Table of mean nearest-neighbour distance and formation energy for crystals that contain thorium

Using PET-MAD-S 1.6 in UPET, we calculate the mean nearest-neighbour distance and formation energy for each of 7 crystals that contain thorium. The table shows the values.

```
crystal   structure  mean nearest-neighbour distance (Å)  formation energy (eV/atom)
ThCu2Pb2     P4/nmm                               2.7665                     -0.0821
Th2Cu        I4/mcm                               3.0142                     -0.1587
Th3LaZn2       Fmm2                               3.0638                     -0.2164
Th2Sn        I4/mcm                               3.1818                     -0.5408
Th2Si        I4/mcm                               3.0522                     -0.5599
Th2Ge        I4/mcm                               3.1019                     -0.6519
ThBrN        P4/nmm                               2.6748                     -2.3137
```

We find no clear link between mean nearest-neighbour distance and formation energy here. ThCu2Pb2 has the highest formation energy in the table, -0.0821 eV/atom, and ThBrN has the lowest formation energy, -2.3137 eV/atom.